Crystals of space group P-3m1: calculated mean nearest-neighbour distance, density and minimum direct gap

The mean nearest-neighbour distance, density and minimum direct gap of 11 crystals of space group P-3m1 are tabulated below. I obtained them from calculations with r2SCAN, carried out in GPAW.

```
crystal	mean nearest-neighbour distance (Å)	density (g/cm³)	minimum direct gap (eV)
CaZn2Sb2	2.7886	5.41	0.147
ZnCd5O6	2.3054	8.04	0.221
SrZn2As2	2.6548	5.47	0.732
Sc3C2I	2.4351	4.63	0.961
K2PtC2	2.1018	4.17	1.128
Mg2CdN2	2.1806	4.97	1.301
Mg2ZnN2	2.1189	4.18	1.358
CaZn2P2	2.5204	4.07	1.449
CsLi3S2	2.5049	1.84	3.286
CsNaI2	3.4485	3.80	4.159
InF3	2.1527	5.58	4.648
```

Mean nearest-neighbour distance and density do not appear to be related in any obvious way here. No crystal in the table exceeds CsNaI2 in mean nearest-neighbour distance (3.4485 Å), and none falls below K2PtC2 (2.1018 Å).